**Minimum direct gaps of crystals that contain selenium**

Calculations with LDA, run in FLEUR, gave the minimum direct gaps of 14 crystals that contain selenium, which are listed in the table. All structures used here had first been relaxed with rev-vdW-DF2. The mean atomic mass in the table was not a result of the calculations but followed from the formula of each crystal.

```
crystal,mean atomic mass (u),minimum direct gap (eV)
WSeS (P6_3mc),98.29,1.7
MoSe2 (R3m),84.63,1.5
W2SeS3 (P3m1),90.47,1.4
WMo3Se8 (P-6m2),91.95,1.3
HfSe2 (CdI2 type),112.14,1.3
WTeSe (P6_3mc),130.14,1.3
W3MoSe8 (P-6m2),106.60,1.3
GeSe (wurtzite),75.80,1.2
W4Se7S (P3m1),110.02,1.0
PbSe (P6_3/mmc),143.09,1.0
Pt2SeS3 (P3m1),94.22,0.8
Ge4Se3S (Pmm2),69.94,0.6
HfPtSe4 (P2_1/m),114.91,0.4
In2SeS (P-6m2),85.17,0.3
```

Within this set, knowing the minimum direct gap of a crystal said little about its mean atomic mass. The largest minimum direct gap in the table was found for WSeS (1.7 eV), the smallest minimum direct gap for In2SeS (0.3 eV).